### Volume per atom, elastic constant C33 and longitudinal speed of sound of crystals of two elements, calculated values

For this sheet I ran PBE calculations in VASP 6.6.1 on 10 crystals of two elements. The table gives the resulting volume per atom, elastic constant C33 and longitudinal speed of sound. Unlike the other columns, the mean atomic mass comes from the formula and not from any calculation.

```
crystal          volume per atom (Å³)  C33 (GPa)  longitudinal speed of sound (km/s)  mean atomic mass (u)
CdS (P6_3mc)                    26.17      88.71                                 4.1                  72.2
Si7Ge (P-4m2)                   20.79     146.59                                 7.9                  33.7
AgSn3 (P-6m2)                   25.33      84.58                                 2.9                 116.0
ZrBe5 (P6/mmm)                  10.39     268.94                                 8.7                  22.7
HfS (WC type)                   17.17     283.85                                 5.2                 105.3
TcN (NiAs type)                  9.67     583.78                                 7.7                  55.5
SiSe2 (I-42d)                   27.44      35.53                                 3.2                  62.0
TaP (P-62m)                     18.05     290.73                                 4.9                 106.0
MoSb (WC type)                  19.97     275.64                                 5.1                 108.9
AlMo3 (P4/mmm)                  15.57     307.22                                 6.1                  78.7
```

The volume per atom and the longitudinal speed of sound tend to move in opposite directions: where the volume per atom is larger, the longitudinal speed of sound is mostly lower. One counterexample is Si7Ge compared with HfS. Its volume per atom is larger (20.79 Å³ versus 17.17 Å³), while its longitudinal speed of sound is higher (7.9 km/s versus 5.2 km/s). The longitudinal speed of sound is highest for ZrBe5, with 8.7 km/s, and lowest for AgSn3, with 2.9 km/s.